Calculated densities of states near the Fermi level of crystals of space group Pmm2

For 15 crystals of space group Pmm2 we calculated the densities of states near the Fermi level with PBE, using GPAW, and collected the results in the table below. The mean atomic mass in the table is not a result of the calculations. It follows directly from the formula.

```json
[
  {"crystal": "Zr4Hf3Sn", "DOS within 0.2 eV of the Fermi level (states/eV per atom)": 0.970, "mean atomic mass (u)": 127.38},
  {"crystal": "Nb3Cr3Ga2", "DOS within 0.2 eV of the Fermi level (states/eV per atom)": 0.893, "mean atomic mass (u)": 71.77},
  {"crystal": "V3Cr3Ga2", "DOS within 0.2 eV of the Fermi level (states/eV per atom)": 1.043, "mean atomic mass (u)": 56.03},
  {"crystal": "Hf3WSi4", "DOS within 0.2 eV of the Fermi level (states/eV per atom)": 0.520, "mean atomic mass (u)": 103.96},
  {"crystal": "InB3Sb4", "DOS within 0.2 eV of the Fermi level (states/eV per atom)": 0.169, "mean atomic mass (u)": 79.29},
  {"crystal": "Ti2NbMoSi4", "DOS within 0.2 eV of the Fermi level (states/eV per atom)": 0.527, "mean atomic mass (u)": 49.62},
  {"crystal": "Ta3Cr3Ga2", "DOS within 0.2 eV of the Fermi level (states/eV per atom)": 0.880, "mean atomic mass (u)": 104.79},
  {"crystal": "Co2NiPd", "DOS within 0.2 eV of the Fermi level (states/eV per atom)": 1.041, "mean atomic mass (u)": 70.74},
  {"crystal": "TaNbN2", "DOS within 0.2 eV of the Fermi level (states/eV per atom)": 0.059, "mean atomic mass (u)": 75.47},
  {"crystal": "Co7W", "DOS within 0.2 eV of the Fermi level (states/eV per atom)": 1.046, "mean atomic mass (u)": 74.55},
  {"crystal": "MnFeCo2Ni4", "DOS within 0.2 eV of the Fermi level (states/eV per atom)": 0.908, "mean atomic mass (u)": 57.93},
  {"crystal": "HfTa2NbSi4", "DOS within 0.2 eV of the Fermi level (states/eV per atom)": 0.464, "mean atomic mass (u)": 93.20},
  {"crystal": "Ga3Ag3Sn2", "DOS within 0.2 eV of the Fermi level (states/eV per atom)": 0.395, "mean atomic mass (u)": 96.27},
  {"crystal": "Al2Ni3Ag3", "DOS within 0.2 eV of the Fermi level (states/eV per atom)": 0.560, "mean atomic mass (u)": 69.21},
  {"crystal": "NbVN2", "DOS within 0.2 eV of the Fermi level (states/eV per atom)": 0.136, "mean atomic mass (u)": 42.97}
]
```

The highest density of states near the Fermi level here is that of Co7W, 1.046 states/eV per atom, and the lowest is that of TaNbN2, 0.059 states/eV per atom. Within this set, there is no clear link between mean atomic mass and density of states near the Fermi level.